**Computed formation energy and mean nearest-neighbour distance in crystals that contain molybdenum**

Calculations with PBE+D3(BJ), performed in VASP, provide the formation energy and mean nearest-neighbour distance of the 9 crystals that contain molybdenum gathered in the following table. The mean atomic mass simply reflects the formula of each crystal and is not a calculated result.

```
crystal             mean atomic mass (u)  formation energy (eV/atom)  mean nearest-neighbour distance (Å)
TaNbMo2O11 (R3m)                    42.8                       −2.35                                1.812
VMoSeS3 (P3m1)                      53.7                       −0.91                                2.392
TiMo3Se8 (Pmm2)                     80.6                       −0.72                                2.527
Nb3MoTe3Se2S3 (Pm)                  84.3                       −0.76                                2.545
MoSnSe4 (P2_1/m)                    88.4                       −0.35                                2.615
ZrMo3Te5Se3 (Pm)                   104.5                       −0.44                                2.647
W3MoTe4S4 (P3m1)                   107.2                       −0.49                                2.521
MoBiBr (P-6m2)                     128.3                        0.15                                2.773
W3MoTe8 (Pm)                       139.0                       −0.12                                2.743
```

The largest mean nearest-neighbour distance in the table belongs to MoBiBr (2.773 Å), and the smallest to TaNbMo2O11 (1.812 Å). Crystals with a larger mean nearest-neighbour distance tend to have a higher formation energy as well. Not every pair follows this pattern. Although Nb3MoTe3Se2S3 has a larger mean nearest-neighbour distance than W3MoTe4S4, 2.545 Å versus 2.521 Å, its formation energy of −0.76 eV/atom is lower than that of W3MoTe4S4, which is −0.49 eV/atom.

These results do not establish that each crystal can actually be made. Some of the structures considered exist only on paper.